# Computed Poisson's ratio, shear modulus and transverse speed of sound for a set of crystals of space group Immm that contain selenium

The Poisson's ratio, shear modulus and transverse speed of sound given below for 11 crystals of space group Immm that contain selenium were obtained from PET-OMat-S calculations performed with UPET.

```
crystal    Poisson's ratio  shear modulus (GPa)  transverse speed of sound (km/s)
CdPb2Se3              0.31                20.18                              1.63
SnPb2Se2S             0.29                23.40                              1.82
Pb5SeS4               0.28                25.06                              1.83
Lu2Se3                0.25                26.90                              1.95
Sn3Se2S               0.30                22.66                              2.01
Y2Se3                 0.27                21.92                              2.17
Sc2Se3                0.24                27.65                              2.51
Mg3Te2Se              0.22                33.42                              2.71
Al2Se3                0.23                33.13                              2.74
Mg5Cd2Se7             0.25                36.76                              2.74
Mg2MnSe3              0.25                38.86                              2.92
```

The Poisson's ratio and the shear modulus are inversely correlated in this set: a higher Poisson's ratio is mostly accompanied by a lower shear modulus. The trend does not hold for Mg2MnSe3 and Al2Se3. The Poisson's ratio is higher for Mg2MnSe3 (0.25) than for Al2Se3 (0.23), but the shear modulus of Mg2MnSe3, 38.86 GPa, is higher than the 33.13 GPa of Al2Se3.

Taking the 3 entries that contain lead separately, we obtain a mean Poisson's ratio of 0.29, against 0.25 for the rest of the table. CdPb2Se3 shows the highest Poisson's ratio of all entries, 0.31. At the other end of the range lies Mg3Te2Se, with 0.22.